Crystals of space group Cm and their minimum direct gap, effective hole mass and effective electron mass

This table covers 7 crystals of space group Cm. It gives their minimum direct gap, effective hole mass and effective electron mass, calculated with LDA. The program was VASP 6.6.1. The crystal structures were relaxed beforehand with a different method, PBE. The mean atomic mass is taken directly from the formula.

| crystal | minimum direct gap (eV) | mean atomic mass (u) | hole mass (mₑ) | electron mass (mₑ) |
|---|---|---|---|---|
| Al2Ga2InAs5 | 0.360 | 68 | 0.072 | 0.029 |
| Al3GaB2As6 | 0.307 | 52 | 0.191 | 0.217 |
| Zn2CdSe2S | 0.738 | 72 | 0.197 | 0.079 |
| TiSiN2O | 1.944 | 24 | 1.333 | 1.758 |
| ZrSiN2O | 2.623 | 33 | 1.360 | 1.125 |
| HfSiN2O | 2.921 | 50 | 1.380 | 0.976 |
| Al3InO6 | 2.521 | 29 | 5.486 | 0.335 |

The minimum direct gap ranges from 0.307 eV for Al3GaB2As6 to 2.921 eV for HfSiN2O. In most cases a larger minimum direct gap goes with a larger effective hole mass. This is a tendency, not a law. Compare Al2Ga2InAs5 and Al3GaB2As6. The minimum direct gap of Al2Ga2InAs5 is larger: 0.360 eV against 0.307 eV. But its effective hole mass is smaller: 0.072 mₑ against 0.191 mₑ. The mean minimum direct gap is 2.502 eV for the 4 crystals that contain oxygen, and 0.468 eV for the rest.